### Calculated transverse speed of sound and bulk modulus for crystals of three elements

This table lists transverse speed of sound and bulk modulus for 8 crystals of three elements, all calculated with MACE-MPA-0 in MACE 0.3.16.

```
crystal	transverse speed of sound (km/s)	bulk modulus (GPa)
HfTi2C3 (P-3m1)	4.9	252.9
ZnIn2O4 (spinel)	3.0	134.8
Ge4TeS3 (Pm-3m)	2.7	65.3
LuPtBi (half-Heusler)	1.6	105.2
NbSiC2 (P3m1)	3.1	136.3
Co2RhRu (R-3m)	3.5	230.7
PtIrSi2 (Pmn2_1)	2.7	213.1
LiAsO3 (R-3c)	2.1	32.1
```

There's a general trend here: the higher the transverse speed of sound, the higher the bulk modulus, more or less. One exception is ZnIn2O4 against PtIrSi2: ZnIn2O4 has the higher transverse speed of sound (3.0 km/s versus 2.7 km/s), but its bulk modulus is lower, 134.8 GPa versus 213.1 GPa. HfTi2C3 has the highest transverse speed of sound here, 4.9 km/s. At the other end is LuPtBi, with 1.6 km/s.